## Density, volume per atom and band gap in crystals of 5 elements, calculated values

Below are 10 crystals of 5 elements. For each, the table gives density, volume per atom and band gap as calculated with SCAN+rVV10 in VASP 6.6.1.

```
crystal         structure  density (g/cm³)  volume per atom (Å³)  band gap (eV)
InAgAuBSe4            I-4             6.82                 22.70            0.4
Sr2TiTaNi2As4        C222             6.80                 20.06            0.0
SrCaTiPtO6            I-4             6.64                 11.68            1.4
MgAu2SiSe3S            Cm             6.49                 22.86            0.5
MgZn2Al3Sb3Te3         Cm             4.63                 29.42            1.8
MgCu2SiSe3S            Cm             4.50                 20.70            1.5
Al2InSi3C3N3         P31m             4.17                 10.98            3.4
Mg2GeSnAs2P2           C2             3.82                 24.53            1.4
Li2MgSiSe3S            Cm             3.15                 22.09            3.0
As2H2C9S2Cl2          P-1             2.45                 15.73            1.0
```

MgZn2Al3Sb3Te3 has the largest volume per atom in the table, 29.42 Å³. Al2InSi3C3N3 has the smallest volume per atom, 10.98 Å³. There is no clear link between volume per atom and band gap here. The mean volume per atom is 23.92 Å³ over the 5 crystals that contain magnesium. Over the others it is 16.23 Å³.